Below are the Young's modulus and elastic constant C12 of 16 crystals that contain nickel, all calculated with SevenNet-l3i5 in SevenNet 0.13.0.

```
crystal	structure	Young's modulus (GPa)	C12 (GPa)
Co3Ni3Pt2	P4mm	245.93	211.1
FeNi6Pt	P4/mmm	216.71	191.9
Ni2Pd	P-6m2	165.11	164.1
Co3NiSi3Ge	R3	170.18	162.8
CrNi4	I4/m	222.03	162.3
Zr2GaNi8Ag	R3m	142.50	160.6
Ta6FeNi	Pm-3	180.27	146.7
Al2NiRu	P4/mmm	114.75	140.7
Al3Ni2Rh	P-3m1	103.17	138.4
Cr3NiAs4	P-3m1	115.63	96.4
CoNi2SO6	R3	116.59	96.0
VNiAs	half-Heusler	64.16	94.0
TiCrCoNiSb2	R3m	117.10	89.2
Ti2Al8NiCu	P4/mmm	113.70	80.2
LiAlNi4Se8	F-43m	54.91	62.1
BaCoNiAs2	I-4m2	53.65	33.1
```

There is a tendency for a higher elastic constant C12 to come with a higher Young's modulus. Compare Al3Ni2Rh with TiCrCoNiSb2. The elastic constant C12 of Al3Ni2Rh is higher (138.4 GPa against 89.2 GPa), and still its Young's modulus of 103.17 GPa is lower than that of TiCrCoNiSb2, which is 117.10 GPa. The highest Young's modulus belongs to Co3Ni3Pt2 (245.93 GPa), while BaCoNiAs2 has the lowest (53.65 GPa).